We report calculated longitudinal speed of sound and c-axis product of resistivity and mean free path for 13 crystals of space group P4mm. Calculations used PBEsol in the unnamed code.

```
crystal    longitudinal speed of sound (km/s)  c-axis product of resistivity and mean free path (×10⁻¹⁶ Ω m²)
TiAlAg2                                   5.0                                                          11.106
IrRuSiGe                                  5.1                                                           9.883
TaAlCoPt                                  5.2                                                          18.505
TaW2Mo                                    5.2                                                           8.428
TaAlNiIr                                  5.2                                                          14.486
TaAlCoIr                                  5.3                                                           9.173
TiTaMo2                                   5.3                                                           7.101
TaAlRhRu                                  5.5                                                           8.897
TaAlCoRh                                  5.6                                                           9.210
TiTaNbRu3                                 5.7                                                           7.772
Al3CoNiPt                                 5.8                                                          12.637
TaAl3Ru2                                  6.1                                                          39.529
AlRhRuMo                                  6.6                                                           9.269
```

The data give no consistent trend linking longitudinal speed of sound to c-axis product of resistivity and mean free path.